Calculated values: densities of states near the Fermi level of crystals of space group P3m1

For 13 crystals of space group P3m1, the densities of states near the Fermi level given below were calculated with PBEsol using FLEUR. The calculations start from structures that had already been relaxed with rev-vdW-DF2. The column for mean atomic mass reflects only the formula of each crystal, not any calculated property.

\begin{tabular}{lrr}
\hline
crystal & mean atomic mass (u) & DOS within 0.2 eV of the Fermi level (states/eV per atom) \\
\hline
TaNbTe3Se & 122.60 & 1.00 \\
CoSO & 35.66 & 0.99 \\
TaSnTe3Se & 126.91 & 0.81 \\
TaWTe3Se & 137.76 & 0.63 \\
ReSnSe2S2 & 87.83 & 0.51 \\
ReSnS4 & 72.19 & 0.42 \\
Ti3Se5S & 63.39 & 0.30 \\
GaGe2SbTe5 & 108.30 & 0.30 \\
WSnSe2S2 & 87.44 & 0.29 \\
GePbC2 & 75.96 & 0.27 \\
B2TeC & 40.31 & 0.24 \\
TaPtSnS6 & 76.34 & 0.23 \\
Pt3Se5S & 112.46 & 0.21 \\
\hline
\end{tabular}

- In these crystals, the density of states near the Fermi level and the mean atomic mass do not appear to be related in any clear way.
- Among the crystals listed, TaNbTe3Se has the highest density of states near the Fermi level, at 1.00 states/eV per atom, and Pt3Se5S the lowest density of states near the Fermi level, at 0.21 states/eV per atom.
- TaNbTe3Se and CoSO have nearly the same density of states near the Fermi level (1.00 states/eV per atom and 0.99 states/eV per atom) but clearly different values of the mean atomic mass, at 122.60 u and 35.66 u.

Whether all of these crystals can be prepared is not shown by such calculations, and several exist only in theory.